**Table of minimum direct gaps for crystals that contain potassium**

Below are 9 crystals that contain potassium. We calculated their minimum direct gaps with PBEsol, using CP2K 2026.2. No calculation is needed for the mean atomic mass. The formula gives it.

| crystal | minimum direct gap (eV) | mean atomic mass (u) |
|---|---|---|
| KLaHf2O6 (Amm2) | 3.79 | 63.10 |
| KTaSO2 (P4mm) | 2.23 | 56.82 |
| KGeAsO (R3m) | 0.53 | 50.66 |
| KLaZr2O6 (Amm2) | 3.45 | 45.64 |
| K2TaNbO6 (P4mm) | 2.27 | 44.80 |
| KNbO2 (P6_3/mmc) | 1.53 | 41.00 |
| KIF4 (I4/mcm) | 2.60 | 40.33 |
| KLaTi2O6 (Amm2) | 2.01 | 36.97 |
| K3InF6 (Fm-3m) | 5.25 | 34.61 |

Plot minimum direct gap against mean atomic mass for these crystals. The points show no clear pattern. K3InF6 has the largest minimum direct gap in the table, with 5.25 eV. KGeAsO has the smallest minimum direct gap, with 0.53 eV. Down one group, with all else fixed: KLaTi2O6 2.01 eV, KLaZr2O6 3.45 eV, KLaHf2O6 3.79 eV. The minimum direct gap increases at each step.